The table lists the transverse speed of sound, elastic constant C33 and elastic constant C12 of 10 crystals of space group R-3m that contain sulfur, calculated with SevenNet-0 in SevenNet. The mean atomic mass is not a result of the calculations. It follows from the formula.

```
crystal,transverse speed of sound (km/s),C33 (GPa),mean atomic mass (u),C12 (GPa)
Ge2SeS,2.573,75.9,64,24.4
Pb2SeS,1.660,61.8,131,27.2
BaPbS2,1.960,64.5,102,32.9
Sn2SeS,1.872,64.4,87,34.2
ZnBeS2,3.035,183.8,35,38.4
Cs2Sc2SO3,1.704,69.7,54,39.4
Cd2SeS,1.918,104.2,84,50.6
Ti3Pb2S2,1.984,148.3,89,53.5
Zn2SeS,2.296,138.9,60,63.7
Zr2SN,3.036,244.4,57,102.8
```

Where the elastic constant C33 is higher, the elastic constant C12 is usually higher too. The trend does not hold for Ge2SeS compared with Sn2SeS. With an elastic constant C33 of 75.9 GPa against 64.4 GPa, Ge2SeS still has the lower elastic constant C12, 24.4 GPa against 34.2 GPa.